### Band gap, ionisation energy and electron affinity of films with (11-20) faces

For 6 films with (11-20) faces, the table gives band gap, ionisation energy and electron affinity. The values come from r2SCAN+rVV10 calculations run in the unnamed plane-wave code.

| crystal | crystal structure | film | band gap (eV) | ionisation energy (eV) | electron affinity (eV) |
|---|---|---|---|---|---|
| ZrZnN2(11-20) | P3m1 | 8.2 Å | 2.46 | 4.5 | 2.05 |
| Si5Ge(11-20) | P3m1 | 7.8 Å, H-capped | 1.40 | 4.8 | 3.42 |
| CdPbTe2(11-20) | R-3m | 9.0 Å | 0.82 | 5.0 | 4.18 |
| MgCN2(11-20) | P6_3/mmc | 4.9 Å | 3.18 | 5.1 | 1.92 |
| HgZnTe2(11-20) | R3m | 11.3 Å | 1.23 | 5.2 | 4.00 |
| CdPbSeS(11-20) | R3m | 4.2 Å | 1.96 | 5.3 | 3.34 |

Band gap and electron affinity put the crystals in exactly opposite orders. At the top of the range in band gap stands MgCN2(11-20) with 3.18 eV. At the bottom stands CdPbTe2(11-20) with 0.82 eV.